# Computed density and volume per atom of selected crystals of three elements

For 7 crystals of three elements, we calculated the density and volume per atom with revTPSS, using VASP 6.6.1, and collect the results in the following table. Unlike the other columns, the mean atomic mass does not come from the calculations but simply from the formula.

\begin{tabular}{lrrrr}
\hline
crystal & structure & density (g/cm³) & volume per atom (Å³) & mean atomic mass (u) \\
\hline
ZrTa5C6 & P-3m1 & 13.062 & 11.3 & 89.0 \\
Zn3BiP & Pmm2 & 6.818 & 21.2 & 87.2 \\
GaInN2 & P3m1 & 6.464 & 13.7 & 53.1 \\
PbSnS2 & P4/mmm & 6.348 & 25.5 & 97.5 \\
Ti5Al2C3 & R-3m & 4.193 & 13.0 & 32.9 \\
LiAlSn & half-Heusler & 3.846 & 22.0 & 50.9 \\
KMgAs & P4/nmm & 2.824 & 27.1 & 46.1 \\
\hline
\end{tabular}

In most cases, a larger volume per atom goes together with a lower density. A comparison of Zn3BiP with Ti5Al2C3 runs against this tendency: Zn3BiP has a larger volume per atom (21.2 Å³ against 13.0 Å³), and yet its density, 6.818 g/cm³, is higher than the 4.193 g/cm³ of Ti5Al2C3. The mean atomic mass is 87.2 u for Zn3BiP and 32.9 u for Ti5Al2C3. Since density is mean atomic mass over volume per atom, this heavier average makes Zn3BiP the denser crystal even though its atoms take up more room. Among the crystals in the table, KMgAs has the largest volume per atom (27.1 Å³) and ZrTa5C6 has the smallest volume per atom (11.3 Å³).